**Table of mean nearest-neighbour distance, band gap and formation energy for crystals that contain selenium**

Each row holds one of 10 crystals that contain selenium. The columns give the mean nearest-neighbour distance, band gap and formation energy, calculated with SCAN+rVV10 in VASP 6.6.1.

| crystal | structure | mean nearest-neighbour distance (Å) | band gap (eV) | formation energy (eV/atom) |
|---|---|---|---|---|
| InAu2BSe4 | I-4 | 2.2689 | 0.0 | −0.127 |
| Ta2Se5 | Cmmm | 2.4883 | 0.0 | −0.349 |
| Bi2TeSe2 | Cm | 2.9307 | 0.2 | −0.243 |
| LiNbSe3 | R3c | 2.4636 | 0.8 | −0.876 |
| Li2MgSiSe3S | Cm | 2.2976 | 3.0 | −1.176 |
| CdSe | zinc blende | 2.6421 | 0.9 | −0.667 |
| SeO2 | Aea2 | 1.6353 | 1.5 | −0.653 |
| HgSe | wurtzite | 2.6546 | 0.0 | −0.170 |
| Ge2SeS | R-3m | 2.7252 | 0.0 | −0.216 |
| CdPbSe2 | P4/mmm | 2.9560 | 0.0 | −0.516 |

A larger band gap tends to go with a lower formation energy. The rule does not hold for every pair. Bi2TeSe2 and CdPbSe2 form an exception. The band gap of Bi2TeSe2 is 0.2 eV, against 0.0 eV for CdPbSe2. The formation energy of Bi2TeSe2 is −0.243 eV/atom, which is higher than the −0.516 eV/atom of CdPbSe2. SeO2 and LiNbSe3 form one more exception. With 1.5 eV, SeO2 has a larger band gap than LiNbSe3 with 0.8 eV. Even so, SeO2 has a higher formation energy, at −0.653 eV/atom against −0.876 eV/atom.